# Computed minimum direct gap and electron affinity of selected sheets that contain selenium

This table gives calculated values of the minimum direct gap and electron affinity for 6 sheets that contain selenium. All calculations were carried out with HSE06@PBE in GPAW 26.7.0. Each crystal structure was first relaxed with rVV10, and the calculations were then performed on the relaxed structures.

```
crystal          form  minimum direct gap (eV)  electron affinity (eV)
Sb2Se3   single layer                    1.317                   4.349
MoSe2        4 layers                    1.899                   3.765
GeSe         4 layers                    1.522                   3.502
SnSe         2 layers                    1.363                   3.427
WSe2     single layer                    2.132                   3.174
PbSeO3   single layer                    4.940                   2.076
```

Crystals with a larger electron affinity tend to have a smaller minimum direct gap, although the trend is not perfect. The trend does not hold everywhere. Compare MoSe2 and SnSe, with an electron affinity of 3.765 eV and 3.427 eV respectively. Although MoSe2 has the larger electron affinity, its minimum direct gap of 1.899 eV is larger than the 1.363 eV found for SnSe.